## Table of density and lattice parameter b for crystals of space group C2/m that contain platinum

The table lists the density and lattice parameter b of 6 crystals of space group C2/m that contain platinum, calculated with HSE06 in the unnamed code.

```
crystal,density (g/cm³),b (Å)
Pd3PtSi8,6.53,5.541
PdPt3Si8,8.06,5.567
Fe2Ni4Pt3,13.04,3.825
Ti2Co3PtIr2,13.69,5.333
Ni2Pt2W,17.30,3.714
TaPt5,20.79,3.877
```

The lattice parameter b ranges from 3.714 Å for Ni2Pt2W to 5.567 Å for PdPt3Si8. Compared pair by pair, the crystal whose lattice parameter b is larger usually has the lower density.

PdPt3Si8 and Pd3PtSi8 run counter to this tendency. The lattice parameter b of PdPt3Si8 (5.567 Å) exceeds that of Pd3PtSi8 (5.541 Å), whereas the density of PdPt3Si8 (8.06 g/cm³) is higher than that of Pd3PtSi8 (6.53 g/cm³). With a lattice parameter b of 3.825 Å for Fe2Ni4Pt3 and 3.877 Å for TaPt5, the two are close, yet their densities differ: 13.04 g/cm³ against 20.79 g/cm³.